Here we collect the density and elastic constant C11 of 12 crystals that contain aluminium. Every value was calculated with optB86b-vdW, using VASP.

```
crystal               density (g/cm³)  C11 (GPa)
AlIr7 (Fm-3m)                   19.96        525
Al2RhOs (Heusler)               10.70        388
AlCo (CsCl type)                 6.26        291
Al2Ru (antifluorite)             5.16        186
LiAl2Rh (Heusler)                5.00        161
AlSb (zinc blende)               4.14         78
Al2Ni (antifluorite)             4.13        189
Al2Cu (antifluorite)             4.08        160
AlAs (zinc blende)               3.64        105
KNaAl2Ge2 (P4mm)                 3.04         51
Al4PN3 (P-43m)                   2.95        224
LiAl (Fd-3m)                     1.75         70
```

No crystal here goes above the elastic constant C11 of AlIr7, which is 525 GPa, or below that of KNaAl2Ge2, which is 51 GPa. A higher density mostly goes with a higher elastic constant C11 here, although the trend is not strict. AlSb goes against this: its density is higher than that of Al4PN3 (4.14 g/cm³ against 2.95 g/cm³), yet its elastic constant C11 is lower (78 GPa against 224 GPa).